Crystals that contain phosphorus: calculated elastic constant C12, mean nearest-neighbour distance and elastic constant C44

The table gives the elastic constant C12, mean nearest-neighbour distance and elastic constant C44 calculated for 12 crystals that contain phosphorus. The calculations were performed with SIESTA 5.4.2 at the PBEsol level.

```
crystal    structure  C12 (GPa)  mean nearest-neighbour distance (Å)  C44 (GPa)
B2PN           P-4m2         38                                 1.73      248.1
AlP             R-3m         48                                 2.31       32.2
MgSiP2         I-42d         52                                 2.33       49.6
Al2GaP3        I-4m2         33                                 2.37       60.5
MgGeP2         I-42d         49                                 2.40       44.2
AlGa2SbP2       P3m1         47                                 2.41       35.0
GaInP2          P3m1         46                                 2.42       31.4
TaP          WC type        128                                 2.52      209.7
KSnP          P6_3mc         20                                 2.83       18.4
BaPb2P2        P-3m1         27                                 2.89       13.3
Ca2PI           R-3m         22                                 2.95       22.1
BaSrPCl       P4/mmm         38                                 3.12       12.8
```

Crystals with a larger mean nearest-neighbour distance tend to have a lower elastic constant C44. An exception is found for TaP and AlP. The mean nearest-neighbour distance of TaP is larger (2.52 Å against 2.31 Å), yet its elastic constant C44 is higher (209.7 GPa against 32.2 GPa). The largest mean nearest-neighbour distance in the table is found for BaSrPCl (3.12 Å), and the smallest for B2PN (1.73 Å).